**Calculated minimum direct gaps of crystals of two elements**

Calculated values of minimum direct gaps are tabulated for 15 crystals of two elements. The method is WC and the program Quantum ESPRESSO. Structural relaxation had been carried out beforehand with PBE. The mean atomic mass is fixed by the formula and is not an output of the calculations.

| crystal | structure | minimum direct gap (eV) | mean atomic mass (u) |
|---|---|---|---|
| Cs2Pt | P6_3/mmc | 1.67 | 153.63 |
| LuN | rock salt | 0.75 | 94.49 |
| Au2O3 | Fdd2 | 1.08 | 88.39 |
| HfO2 | P2_1/c | 4.12 | 70.16 |
| WO3 | P4/nmm | 0.56 | 57.96 |
| Ga2S3 | Cc | 1.55 | 47.13 |
| GaN | rock salt | 2.30 | 41.87 |
| GaN | wurtzite | 1.61 | 41.87 |
| GaN | zinc blende | 1.44 | 41.87 |
| Al2S3 | Cc | 2.68 | 30.03 |
| TiO2 | rutile | 1.84 | 26.62 |
| CaF2 | fluorite | 7.24 | 26.02 |
| BP | zinc blende | 3.38 | 20.89 |
| Si3N4 | I-43d | 4.08 | 20.04 |
| SiO2 | P6_222 | 5.63 | 20.03 |

- On the whole, the minimum direct gap is smaller where the mean atomic mass is higher.
- HfO2 and TiO2 go against this: HfO2 has the higher mean atomic mass (70.16 u against 26.62 u), yet its minimum direct gap is larger (4.12 eV against 1.84 eV).
- CaF2 has the largest minimum direct gap in the table (7.24 eV) and WO3 the smallest (0.56 eV).